## Table of bulk modulus and elastic constant C44 for crystals of space group R-3m

UPET was used with PET-MAD-S 1.6 to calculate the bulk modulus and elastic constant C44 of the 13 crystals of space group R-3m tabulated below.

| crystal | bulk modulus (GPa) | C44 (GPa) |
|---|---|---|
| Ge5SnN8 | 218.3 | 140 |
| Nb2SiC | 197.0 | 100 |
| Zr2Hf2PC3 | 190.3 | 154 |
| PtSnO2 | 139.1 | 15 |
| SrPbF4 | 74.3 | 30 |
| La2CF | 69.9 | 50 |
| K4AsF | 19.1 | 15 |
| ScHfH4 | 99.9 | 54 |
| ZnGeN2 | 218.3 | 60 |
| Li4BrN | 38.4 | 26 |
| NaSbF4 | 56.0 | 29 |
| Li7Au2N3 | 70.9 | 25 |
| Sc2GeS | 80.3 | 69 |

There is a broad tendency for a higher elastic constant C44 to go with a higher bulk modulus. The trend does not hold for La2CF and PtSnO2. Although La2CF has the higher elastic constant C44 of the two (50 GPa versus 15 GPa), its bulk modulus of 69.9 GPa is lower than that of PtSnO2 (139.1 GPa). Of the crystals in the table, 3 contain carbon. Their mean elastic constant C44 is 101 GPa, whereas the others average 46 GPa.